I calculated the density, volume per atom and formation energy of 7 crystals that contain calcium with MS2, using GPAW 26.7.0, and the values are collected below. I cannot tell from calculations of this kind whether all of these crystals can be made, and some exist only on paper.

| crystal | structure | density (g/cm³) | volume per atom (Å³) | formation energy (eV/atom) |
|---|---|---|---|---|
| CaMgAsBr | Pmm2 | 2.78 | 32.69 | −1.10 |
| Ca2C | antifluorite | 2.48 | 20.56 | 0.35 |
| Ca6SiGeO2 | Fm-3m | 2.96 | 20.93 | −1.53 |
| CaHfN2 | P4/nmm | 6.52 | 15.70 | −1.40 |
| CaGa2 | P6/mmm | 4.51 | 22.01 | −0.48 |
| CaMgAsI | Pmm2 | 3.02 | 36.60 | −0.95 |
| CaMgAsCl | Pmm2 | 2.98 | 24.37 | −1.33 |

Of all entries, CaMgAsI shows the largest volume per atom, at 36.60 Å³, while the smallest volume per atom belongs to CaHfN2, at 15.70 Å³. I find no clear link between the formation energy and the volume per atom in this set. In the series CaMgAsCl 24.37 Å³, CaMgAsBr 32.69 Å³, CaMgAsI 36.60 Å³, where one element moves down a group, the volume per atom rises at each step. Averaged over the 3 crystals that contain magnesium, the volume per atom is 31.22 Å³, against 19.80 Å³ for the rest.